Calculations with r2SCAN+D4 in VASP were carried out for 13 crystals that contain magnesium. The resulting volume per atom and minimum direct gap are summarized in the table.

```
crystal,volume per atom (Å³),minimum direct gap (eV)
MgHgTe2 (P3m1),34.24,0.642
MgHgSe2 (P3m1),27.61,0.691
MgCd2Te3 (P3m1),34.35,1.616
MgZn3O4 (Pmc2_1),11.76,1.792
MgZn3Te4 (P3m1),29.47,1.897
MgCdTe2 (P-4m2),34.09,2.036
SrMg2As2 (P-3m1),24.77,2.261
CaMg2As2 (P-3m1),23.07,2.379
Mg4Te3Se (P3m1),31.40,2.656
MgZn3S4 (P3m1),20.09,2.922
Mg3H4O5 (P-3m1),8.07,4.823
MgH2O2 (P-3m1),7.78,5.306
MgCl2 (R-3m),22.19,6.474
```

The minimum direct gap is largest for MgCl2 (6.474 eV) and smallest for MgHgTe2 (0.642 eV). Across the table, a larger minimum direct gap mostly coincides with a smaller volume per atom. The tendency does not hold for Mg4Te3Se and MgZn3O4. With a minimum direct gap of 2.656 eV, Mg4Te3Se exceeds MgZn3O4 (1.792 eV), but its volume per atom, 31.40 Å³, is larger than that of MgZn3O4, 11.76 Å³. A mean minimum direct gap of 3.974 eV is obtained for the 3 crystals that contain oxygen, and one of 2.357 eV for the rest.